## Computed minimum direct gaps for a set of crystals of two elements

For 10 crystals of two elements, the minimum direct gaps were calculated with r2SCAN+rVV10 in VASP. The values are given below. The calculations used structures previously relaxed with PBE+D3(BJ). The column of mean atomic mass was obtained from the formula alone.

\begin{tabular}{lrr}
\hline
crystal & mean atomic mass (u) & minimum direct gap (eV) \\
\hline
NiO2 (I4/m) & 30.2 & 0.846 \\
BaCl2 (P-62m) & 69.4 & 4.998 \\
BiI3 (R-3) & 147.4 & 2.679 \\
ZnSe2 (Pa-3) & 74.4 & 1.133 \\
CdTe (P3m1) & 120.0 & 1.441 \\
Bi2O3 (Pccn) & 93.2 & 2.530 \\
CdI2 (P-3m1) & 122.1 & 2.696 \\
BeCl2 (CdI2 type) & 26.6 & 6.913 \\
ZrSe2 (P4\_2/nmc) & 83.1 & 0.826 \\
GeSe2 (P4\_2/nmc) & 76.9 & 0.473 \\
\hline
\end{tabular}

Of all entries, the minimum direct gap is largest for BeCl2, at 6.913 eV, and smallest for GeSe2, at 0.473 eV. The minimum direct gap does not follow the mean atomic mass in any clear way here. Split by whether they contain selenium, the crystals give mean minimum direct gaps of 0.811 eV (3 crystals) and 3.158 eV (the rest).